## Point defects in crystals that contain germanium, calculated maximum shift of a host atom and defect formation energy

The table lists maximum shift of a host atom and defect formation energy for 11 point defects in crystals that contain germanium, calculated with PBE in GPAW 26.7.0.

| crystal | crystal structure | defect | max. shift of a host atom (Å) | defect formation energy (eV) |
|---|---|---|---|---|
| GeSnO4 | Cmmm | Sn-on-Ge antisite, cell of 24 atoms | 0.12 | −0.068 |
| Ga3Ge2 | R-3m | Ge-on-Ga antisite (next to 9 Ga and 3 Ge), cell of 35 atoms | 0.04 | −0.028 |
| Si5Ge | P3m1 | Li interstitial, cell of 25 atoms | 0.09 | 0.356 |
| SrGe2 | CdI2 type | N interstitial, cell of 28 atoms | 0.31 | 0.793 |
| Si3Ge2C5 | P3m1 | C vacancy (site 2 of 5), cell of 39 atoms | 0.04 | 1.886 |
| ZnGeAs2 | I-42d | Zn vacancy, cell of 31 atoms | 0.26 | 2.020 |
| SiGe2 | C2/m | Si vacancy (next to 4 Ge), cell of 23 atoms | 0.38 | 2.111 |
| Si3Ge3SnC | R3m | C-on-Si antisite, cell of 32 atoms | 0.43 | 2.733 |
| Si2Ge | I-4m2 | Si vacancy (next to 4 Ge), cell of 29 atoms | 0.32 | 2.760 |
| WMoSi3Ge | P2_1/m | Si-on-W antisite, cell of 24 atoms | 0.21 | 4.331 |
| Zr2SiGeO8 | I-4 | Si interstitial, cell of 25 atoms | 1.52 | 4.695 |

A larger maximum shift of a host atom is mostly found in crystals whose defect formation energy is higher. The trend fails for the Si-on-W antisite in WMoSi3Ge against the Si vacancy in SiGe2. Defect formation energy: 4.331 eV and 2.111 eV. Maximum shift of a host atom: 0.21 Å and 0.38 Å. So the Si-on-W antisite in WMoSi3Ge has the higher defect formation energy, yet its maximum shift of a host atom is smaller. The tendency also fails for the C vacancy in Si3Ge2C5 and the Sn-on-Ge antisite in GeSnO4. With 1.886 eV against −0.068 eV, the C vacancy in Si3Ge2C5 has the higher defect formation energy, while its maximum shift of a host atom is smaller: 0.04 Å against 0.12 Å.